**Crystals that contain sulfur: minimum direct gaps**

This table brings together 12 crystals that contain sulfur and their minimum direct gaps. The numbers come from PBEsol+D3 calculations run in PySCF. All calculations start from crystal structures relaxed with PBEsol. Keep in mind that the mean atomic mass column is taken from the formula, not from the calculations.

```
crystal	structure	minimum direct gap (eV)	mean atomic mass (u)
CaS	rock salt	3.1	36.1
ZnCd3S4	P-43m	1.1	66.4
Cd5TeSe2S2	I-4m2	0.4	91.2
Zn2SeS	R3m	1.4	60.4
BiSbTe2S	Pm	0.2	123.6
Li2S	antifluorite	4.2	15.3
Cd2SeS	P3m1	0.6	84.0
CdS	zinc blende	1.0	72.2
BaSeS3	P2_1/m	0.7	62.5
Cd3HgS4	P3m1	0.3	83.3
Zn2SeS	P-4m2	1.5	60.4
Zn3TeSeS	P3m1	0.3	72.5
```

A higher mean atomic mass mostly goes with a smaller minimum direct gap in this table, although the trend is not strict. Cd2SeS goes against this: its mean atomic mass is higher than that of Zn3TeSeS (84.0 u against 72.5 u), yet its minimum direct gap is larger (0.6 eV against 0.3 eV).

Taking the 3 crystals that contain tellurium on their own, their minimum direct gap averages 0.3 eV. For the remaining crystals the mean is 1.5 eV. Looking down the minimum direct gap column, the largest value belongs to Li2S (4.2 eV) and the smallest to BiSbTe2S (0.2 eV).